## Table of Poisson's ratio and mean nearest-neighbour distance for crystals that contain tungsten

Listed below are 11 crystals that contain tungsten. Their Poisson's ratio and mean nearest-neighbour distance were calculated in UPET 0.3.1 with PET-OMat-S.

```
crystal	Poisson's ratio	mean nearest-neighbour distance (Å)
HfWSi (Ima2)	0.308	2.61
Co3W (Cu3Au type)	0.285	2.54
Ta2Nb2WMoC3N3 (Cm)	0.282	2.19
Ru3WSi2 (P4/mmm)	0.296	2.54
W7MoN8 (Imm2)	0.271	2.17
W3Mo5N8 (Pmm2)	0.266	2.17
CrW2O9 (Cmmm)	0.214	1.91
TaCr2WN2 (P4mm)	0.293	2.08
Ta2PtW (P4/mmm)	0.351	2.81
ZrWC2 (P4/mmm)	0.242	2.24
TaW5 (Cmmm)	0.311	2.75
```

Crystals with a higher Poisson's ratio mostly have a larger mean nearest-neighbour distance. An exception is TaCr2WN2: its Poisson's ratio is higher than that of ZrWC2 (0.293 against 0.242), yet its mean nearest-neighbour distance is smaller (2.08 Å against 2.24 Å).